## Density and mean nearest-neighbour distance across crystals that contain gallium, computed values

This report covers 9 crystals that contain gallium. Their density and mean nearest-neighbour distance were obtained from SevenNet-l3i5+D3(BJ) calculations carried out with SevenNet. Unlike the other columns, the mean atomic mass needs no calculation. It follows from the formula.

```
crystal	mean atomic mass (u)	density (g/cm³)	mean nearest-neighbour distance (Å)
Sc3GaO6 (R3)	30	4.439	2.015
Y2AlGaO6 (Cm)	37	5.048	1.997
Ga2InSb2As (I-4m2)	95	5.552	2.608
Ga3AlN4 (Cm)	37	5.409	1.922
Ga4InAs4P (Cm)	72	5.167	2.434
ScGaIn2O6 (P-3m1)	44	5.894	2.047
AlGa6InAs6P2 (Cm)	67	4.887	2.419
GaS (P6_3/mmc)	51	3.933	2.341
Ga3AlN4 (Pm)	37	5.408	1.921
```

Crystals with a larger mean nearest-neighbour distance tend to have a higher mean atomic mass as well, though this is not a strict rule. An example that breaks the trend is Sc3GaO6, which has a larger mean nearest-neighbour distance than Ga3AlN4 (Cm) (2.015 Å and 1.922 Å) but a mean atomic mass that is lower (30 u and 37 u). The mean nearest-neighbour distance spans the range from 1.921 Å for Ga3AlN4 (Pm) to 2.608 Å for Ga2InSb2As.